# Films that contain oxygen: calculated electron affinity, band gap and ionisation energy

The electron affinity, band gap and ionisation energy of 13 films that contain oxygen have been calculated with rev-vdW-DF2, using VASP. The results are collected in the following table. Relaxation of the crystal structures was carried out earlier with PBE.

| crystal | crystal structure | film | electron affinity (eV) | band gap (eV) | ionisation energy (eV) |
|---|---|---|---|---|---|
| GeO2(001) | – | 9 Å, O at the surface | 6.78 | 0.47 | 7.2 |
| ZrO2(010) | P2_1/c | 10.5 Å | 2.16 | 1.77 | 3.9 |
| In2O3(0001) | R-3c | 4.9 Å | 4.78 | 1.09 | 5.9 |
| MoPbO4(001) | I4_1/a | 15.4 Å | 4.71 | 2.75 | 7.5 |
| Si5Se2O8(001) | – | 9 Å, Se at the surface | 4.28 | 2.27 | 6.5 |
| SiGeO4(010) | Cmmm | 12.4 Å | 5.90 | 2.14 | 8.0 |
| MgTiO3(0001) | – | 9 Å, Ti at the surface | 2.49 | 2.10 | 4.6 |
| TiO2(100) | C2/m | 5.9 Å | 4.86 | 3.23 | 8.1 |
| Cs6IClO2(11-20) | P-6m2 | 16.2 Å | 1.59 | 1.01 | 2.6 |
| Mg2TiSnO6(0001) | – | 9 Å, Sn at the surface | 3.98 | 1.96 | 5.9 |
| Mg2TiGeO6(0001) | – | 9 Å, Ge at the surface | 4.09 | 3.38 | 7.5 |
| HfO2(100) | Pca2_1 | 5.3 Å | 3.49 | 4.01 | 7.5 |
| SiO2(001) | – | 9 Å, O at the surface | 4.88 | 3.41 | 8.3 |

A tendency is seen for the electron affinity to rise with the ionisation energy: a higher ionisation energy mostly goes with a larger electron affinity. Against the trend, a higher ionisation energy is found for HfO2(100) than for In2O3(0001) (7.5 eV and 5.9 eV), whereas the electron affinity of HfO2(100) is smaller: 3.49 eV, compared with 4.78 eV. Of all entries, GeO2(001) has the largest electron affinity, at 6.78 eV, while Cs6IClO2(11-20) has the smallest, at 1.59 eV. A mean electron affinity of 5.59 eV is found for the 3 crystals that contain germanium, compared with 3.72 eV for the rest.